# Debye temperature and shear modulus of crystals that contain cadmium

Below are Debye temperature and shear modulus for 12 crystals that contain cadmium. All values come from Stillinger-Weber calculations run in LAMMPS.

```
crystal        structure  elastic Debye temperature (K)  shear modulus (GPa)
Cd6SeS5             P31m                            317                 39.7
Cd5HgSe2S4          P3m1                            277                 34.5
Zn4Cd6TeSe3S6         P1                            298                 34.5
Zn3CdTeSeS2           Cm                            300                 33.9
Zn2CdHgSe2S2        P3m1                            274                 32.6
Zn3Cd2Se4S           R3m                            284                 32.5
Zn2Cd4Se5S          P3m1                            271                 31.7
ZnCd2HgSe2S2          Pm                            262                 31.5
Zn5CdHg2S8            Pm                            290                 30.8
Cd2TeS            Pmn2_1                            241                 27.4
ZnCd2Te3            Imm2                            194                 19.9
Cd2Hg2Te3S            Pm                            173                 18.5
```

- Cd6SeS5 and Cd2Hg2Te3S mark the two ends of the range in Debye temperature, with 317 K and 173 K.
- Most crystals with a higher shear modulus also have a higher Debye temperature, with some exceptions.
- Compare Zn2CdHgSe2S2 and Zn5CdHg2S8. With 32.6 GPa, the shear modulus of Zn2CdHgSe2S2 is higher than the 30.8 GPa of Zn5CdHg2S8, yet its Debye temperature, 274 K, is lower than 290 K.
- Averaged over the 8 crystals that contain selenium, the Debye temperature is 285 K. For the remaining crystals it is 224 K.